Listed below are 12 point defects in crystals that contain copper with their outward shift of the neighbours, maximum atomic spin moment and maximum shift of a host atom. These are calculated values, obtained with PBE in the unnamed code.

| crystal | crystal structure | defect | mean outward shift of neighbours (Å) | max. spin moment of an atom (μB) | max. shift of a host atom (Å) |
|---|---|---|---|---|---|
| Ba2NaCu2AgO4 | P-1 | Ag-on-Ba antisite, cell of 30 atoms | 0.132 | 0.2 | 0.661 |
| ZnCdCu2F8 | Cccm | Cu vacancy (site 2 of 2), cell of 23 atoms | 0.289 | 0.4 | 0.327 |
| GaInCuO4 | R3m | Ga vacancy, cell of 27 atoms | 0.190 | 0.7 | 0.302 |
| In2CuO4 | spinel | Cu vacancy, cell of 27 atoms | 0.177 | 0.8 | 0.186 |
| MgCuO3 | R-3 | Mg vacancy, cell of 39 atoms | 0.058 | 0.5 | 0.184 |
| Fe2Ni2CuAu | Pm | Au vacancy, cell of 35 atoms | -0.068 | 2.7 | 0.134 |
| AlGaCu2O4 | P-3m1 | Ga vacancy, cell of 31 atoms | 0.118 | 0.2 | 0.127 |
| AlCuSnO4 | Imma | Sn-on-Cu antisite, cell of 28 atoms | 0.109 | 0.0 | 0.122 |
| GaCuO2 | P6_3/mmc | Cu vacancy, cell of 31 atoms | 0.057 | 0.1 | 0.057 |
| Al2CoCu | P4/mmm | Cu-on-Co antisite, cell of 32 atoms | 0.041 | 0.4 | 0.041 |
| CoCu6Pt | P4/mmm | Cu-on-Pt antisite, cell of 32 atoms | -0.034 | 1.5 | 0.039 |
| Co2Cu | I4/mmm | Cu-on-Co antisite, cell of 27 atoms | 0.016 | 1.7 | 0.025 |

Crystals with a larger maximum shift of a host atom tend, on the whole, to have a larger outward shift of the neighbours as well. This does not hold for the Au vacancy in Fe2Ni2CuAu and the Cu vacancy in GaCuO2. The maximum shift of a host atom of the Au vacancy in Fe2Ni2CuAu is larger, at 0.134 Å against 0.057 Å, but its outward shift of the neighbours is smaller, at -0.068 Å against 0.057 Å. Taking separately the 3 crystals that contain cobalt, I find a mean maximum shift of a host atom of 0.035 Å, compared with 0.233 Å for the other crystals.